In this example, UPET 0.3.1 and PET-OMat-S were used to calculate the minimum optical phonon frequency, shear modulus, mean nearest-neighbour distance and elastic constant C12 for 13 crystals that contain gallium, and the results are collected in the table below.

\begin{tabular}{lrrrrr}
\hline
crystal & structure & min. optical phonon at Γ (cm⁻¹) & shear modulus (GPa) & mean nearest-neighbour distance (Å) & C12 (GPa) \\
\hline
Ga5In3N8 & P3m1 & 45.5 & 80 & 1.999 & 88.50 \\
Ga3AsPN & P3m1 & 61.7 & 42 & 2.198 & 54.07 \\
GaB3SbAs3 & R3m & 111.8 & 68 & 2.204 & 54.12 \\
Ga8SbAs2P5 & R3m & 32.5 & 41 & 2.413 & 37.07 \\
AlGa4As3P2 & I-4m2 & 61.5 & 41 & 2.433 & 22.42 \\
Ga2TlP3 & I-4m2 & 50.1 & 36 & 2.438 & 22.31 \\
Ga2Fe9Ge & I4/mmm & 92.5 & 45 & 2.476 & -6.39 \\
Be2AlGaIr4 & R-3m & 95.0 & 111 & 2.507 & 160.18 \\
SrAlGaSe4 & P4/nbm & 44.6 & 16 & 2.550 & 16.77 \\
Ga2InSbAs2 & P3m1 & 39.6 & 25 & 2.586 & 28.48 \\
Hf3Ga2W3 & R32 & 18.4 & 26 & 2.672 & 131.68 \\
TaNbGa6 & P4/mmm & 83.1 & 78 & 2.707 & 112.77 \\
AlGaBiSb & P3m1 & 35.7 & 23 & 2.728 & 27.47 \\
\hline
\end{tabular}

Next, compare minimum optical phonon frequency and shear modulus. In this table, a higher minimum optical phonon frequency usually goes along with a higher shear modulus. Not every pair follows it. Compare Ga3AsPN and Ga5In3N8: the minimum optical phonon frequency of Ga3AsPN is 61.7 cm⁻¹, that of Ga5In3N8 is 45.5 cm⁻¹, but for the shear modulus we find 42 GPa for Ga3AsPN and 80 GPa for Ga5In3N8, so the shear modulus of Ga3AsPN is lower. A quick scan shows that the shear modulus ranges from 16 GPa for SrAlGaSe4 up to 111 GPa for Be2AlGaIr4.